We report the density and mean nearest-neighbour distance of 12 crystals of space group P6_3mc. The values were obtained from rigid-ion Morse calculations in LAMMPS 22 Jul 2025. The mean atomic mass follows from the formula alone and does not come from the calculations.

| crystal | density (g/cm³) | mean nearest-neighbour distance (Å) | mean atomic mass (u) |
|---|---|---|---|
| Zn2Sn3O8 | 6.5 | 2.025 | 47 |
| ZnO | 5.8 | 1.962 | 41 |
| MgZn4O5 | 5.2 | 1.966 | 37 |
| MgZn2O3 | 4.8 | 1.968 | 34 |
| Mg2Zr3O8 | 4.5 | 2.078 | 35 |
| Mg2Ti3O8 | 3.7 | 1.958 | 25 |
| Mg2SiO4 | 3.0 | 1.685 | 20 |
| GeSnO4 | 2.9 | 1.751 | 43 |
| SnSiO4 | 2.6 | 1.662 | 35 |
| TiSnO4 | 2.5 | 1.805 | 38 |
| ZrSiO4 | 2.1 | 1.678 | 31 |
| TiSiO4 | 1.9 | 1.639 | 23 |

Crystals with a larger mean nearest-neighbour distance tend to have a higher density as well. The tendency does not hold for Mg2Zr3O8 and ZnO. Although Mg2Zr3O8 has a larger mean nearest-neighbour distance, 2.078 Å compared with 1.962 Å, its density of 4.5 g/cm³ is lower than the 5.8 g/cm³ of ZnO. The mean nearest-neighbour distance is almost equal for ZnO (1.962 Å) and Mg2Ti3O8 (1.958 Å), whereas the density is 5.8 g/cm³ and 3.7 g/cm³, respectively. Across the table, the mean nearest-neighbour distance spans from 1.639 Å for TiSiO4 up to 2.078 Å for Mg2Zr3O8.